Below are mean nearest-neighbour distance and density for 14 crystals that contain gallium. These are calculated values, obtained with PET-MAD-S 1.6+D3(BJ) in UPET.

```
crystal,structure,mean nearest-neighbour distance (Å),density (g/cm³)
GaInTe2,R3m,2.6859,5.6
Ga3Te2Se,Cm,2.4993,5.2
Ga2TeSe,P-3m1,2.4975,5.3
AlGa4InAs6,P3m1,2.4588,5.1
Ga2In2As3P,C2,2.4457,5.3
Ga2SeS,P3m1,2.3935,4.5
Ga3As2P,Pmn2_1,2.3912,5.0
Ga2InP3,P3m1,2.3912,4.4
Ga2AsP,P-4m2,2.3877,4.8
Ga5InAsP5,P3m1,2.3680,4.5
GaIn3N4,R3m,2.0697,6.8
Sc3GaN4,Cm,2.0379,4.3
YGa3In2N6,P3m1,1.9998,6.2
GaInN2,Pmc2_1,1.9945,6.7
```

For these crystals, the density and the mean nearest-neighbour distance appear unrelated.